We calculated the change in volume per atom and distance to the site's neighbours of 16 point defects in crystals that contain germanium with PET-OMat-S, using UPET, and collect the results in the table below.

\begin{tabular}{lrrrr}
\hline
crystal & crystal structure & defect & change in volume (\%) & mean distance to neighbours (Å) \\
\hline
Si3Ge2 & C2/m & 8.33\% B & -4.370 & 2.0972 \\
YAuGe & P6\_3mc & Hf-doped, cell of 24 atoms & -1.467 & 3.1905 \\
MgGeAs2 & I-42d & Co-doped, cell of 40 atoms & -1.073 & 2.2890 \\
Si3Ge & R3m & P-doped, +1.5\% biaxial strain in the (0001) plane, cell of 28 atoms & -0.557 & 2.3629 \\
GeTe & R3m & Sb-doped, cell of 32 atoms & -0.437 & 2.7922 \\
MoGe2 & I4/mmm & Re-doped, cell of 27 atoms & -0.349 & 2.7282 \\
GeSeS & Cc & 8.33\% Ga & -0.063 & 2.3689 \\
Hf3Ge2 & P4/mbm & Zr-doped, cell of 30 atoms & 0.190 & 2.8065 \\
Ti2Zn3Ge3 & C2/m & 16.7\% Ga & 0.218 & 2.8380 \\
TaSi3Ge4 & P-43m & 8.33\% Al & 0.360 & 2.5426 \\
CdGeAs2 & Amm2 & 12.5\% In & 0.489 & 2.7195 \\
Si3GeO8 & C2/m & 4.17\% F & 0.557 & 1.9626 \\
Ga5GeSn2 & P3m1 & 20\% As & 0.568 & 2.8760 \\
TiPtGe & half-Heusler & Au-doped, cell of 24 atoms & 0.598 & 2.6423 \\
Si4Ge3C & R3m & 25\% Al & 1.176 & 2.4712 \\
SiGe5 & P-3m1 & 3.33\% In & 1.304 & 2.6136 \\
\hline
\end{tabular}

The change in volume per atom ranges from -4.370 % for Si3Ge2 with 8.33% B to 1.304 % for SiGe5 with 3.33% In. The change in volume per atom does not follow the distance to the site's neighbours in any clear way across the table.